What we had here were 13 films with (100) faces, and for each of them we calculated the density of states near the Fermi level and work function with AM05, using SIESTA 5.4.2. The geometries came from an earlier relaxation with PBEsol.

```
crystal           crystal structure                    film  DOS within 0.2 eV of the Fermi level (states/eV per atom)  work function (eV)
CoRh(100)                         –  8 Å, Co at the surface                                                      1.502               4.940
Ti2Pd(100)                   I4/mmm                   7.7 Å                                                      1.266               3.077
RuO2(100)                    rutile                   4.5 Å                                                      0.935               5.309
CoCu(100)                      C2/m                   4.0 Å                                                      0.930               4.747
Nb2MnCrP2(100)               Pmn2_1                   7.0 Å                                                      0.911               3.802
Zr3Hf2Ta5N5(100)                  –  8 Å, Hf at the surface                                                      0.802               3.470
LaFeGe3(100)                   I4mm                   4.3 Å                                                      0.799               3.804
Zr3Ta5Nb2N5(100)                  –  8 Å, Nb at the surface                                                      0.789               3.729
Ti2N(100)                  I4_1/amd                   8.2 Å                                                      0.622               2.724
TiTaSi3Ge(100)                   C2                   8.4 Å                                                      0.567               4.173
NiSi(100)                      Pnma                   7.6 Å                                                      0.560               4.625
Zr3Ta5Al2N5(100)                  –  8 Å, Al at the surface                                                      0.483               3.956
NbCrO4(100)                   I-4m2                   5.8 Å                                                      0.269               4.393
```

RuO2(100) stood out with the largest work function of the set, 5.309 eV, and Ti2N(100) with the smallest work function, 2.724 eV. Put side by side, work function and density of states near the Fermi level showed no clear relation for these crystals.